The following values of minimum direct gap, volume per atom and shear modulus were computed for 9 crystals that contain tellurium. All calculations were performed with r2SCAN+D4 in VASP.

| crystal | structure | minimum direct gap (eV) | volume per atom (Å³) | shear modulus (GPa) |
|---|---|---|---|---|
| BiSbTe2S | R3m | 1.1 | 30.729 | 14.45 |
| Bi2Te3 | R-3m | 0.7 | 35.287 | 17.43 |
| MgTe | zinc blende | 3.2 | 33.338 | 13.55 |
| BeTe | zinc blende | 4.0 | 22.424 | 43.13 |
| CdTe | zinc blende | 1.2 | 34.806 | 13.89 |
| ZnTe | zinc blende | 1.9 | 28.187 | 23.17 |
| MgHgTe2 | P3m1 | 0.6 | 34.237 | 13.05 |
| CsKTe | half-Heusler | 2.6 | 53.163 | 3.99 |
| Mg4Te3Se | P3m1 | 2.7 | 31.396 | 14.05 |

Of the crystals listed, BeTe has the highest shear modulus (43.13 GPa), while CsKTe has the lowest shear modulus (3.99 GPa). On the whole, a higher shear modulus is accompanied by a smaller volume per atom, though some exceptions occur. An exception to this is found in Bi2Te3 and MgTe. The shear modulus of Bi2Te3 is higher (17.43 GPa against 13.55 GPa), yet its volume per atom is larger, at 35.287 Å³ compared with 33.338 Å³.